The following table reports the mean nearest-neighbour distance and band gap of 7 films that contain oxygen. All values were computed at the PBEsol level with GPAW.

```
crystal         crystal structure                    film  mean nearest-neighbour distance (Å)  band gap (eV)
CO2(0001)                  P3_121                   4.6 Å                                1.290            5.5
GeO2(101)                  rutile                   4.8 Å                                1.790            3.5
TaAlO4(110)                I4_1md                   6.9 Å                                1.874            3.4
HfSnO4(100)                  Cmmm                  13.6 Å                                2.025            1.5
KTlO(010)                    C2/m                   7.2 Å                                2.376            1.4
NbCuO3(11-20)                R-3c                  10.3 Å                                1.878            0.9
Mg2ZnFeO4(110)                  –  8 Å, Fe at the surface                                2.112            0.0
```

Crystals with a larger mean nearest-neighbour distance tend to have a smaller band gap. An exception is HfSnO4(100): its mean nearest-neighbour distance (2.025 Å) is larger than that of NbCuO3(11-20) (1.878 Å), yet its band gap (1.5 eV) is larger than that of NbCuO3(11-20) (0.9 eV).